**Table of density of states near the Fermi level and mean nearest-neighbour distance for films that contain lithium**

The table below gives the density of states near the Fermi level and mean nearest-neighbour distance of 9 films that contain lithium, as calculated with LDA in SIESTA.

| crystal | crystal structure | film | DOS within 0.2 eV of the Fermi level (states/eV per atom) | mean nearest-neighbour distance (Å) |
|---|---|---|---|---|
| Ca2Li(110) | – | 7 Å, Ca at the surface | 1.37 | 2.977 |
| LiCdFe2As2(100) | – | 8 Å, Cd at the surface | 0.70 | 2.432 |
| Li2InPt3(11-20) | – | 8 Å, In at the surface | 0.53 | 2.627 |
| LiAuPt2(110) | – | 8 Å, Li at the surface | 0.50 | 2.655 |
| Li2InPd(110) | F-43m | 8.9 Å | 0.48 | 2.642 |
| Li2RuSb2(010) | Cmcm | 21.0 Å | 0.42 | 2.713 |
| LiZn(001) | Fd-3m | 5.9 Å | 0.37 | 2.534 |
| LiAg2(110) | – | 7 Å, Ag at the surface | 0.28 | 2.524 |
| Li5In4(0001) | P-3m1 | 8.8 Å | 0.26 | 2.822 |

At the upper end of the range in density of states near the Fermi level stands Ca2Li(110), with 1.37 states/eV per atom. At the lower end stands Li5In4(0001), with 0.26 states/eV per atom. Within this set of crystals, the mean nearest-neighbour distance shows no evident dependence on the density of states near the Fermi level.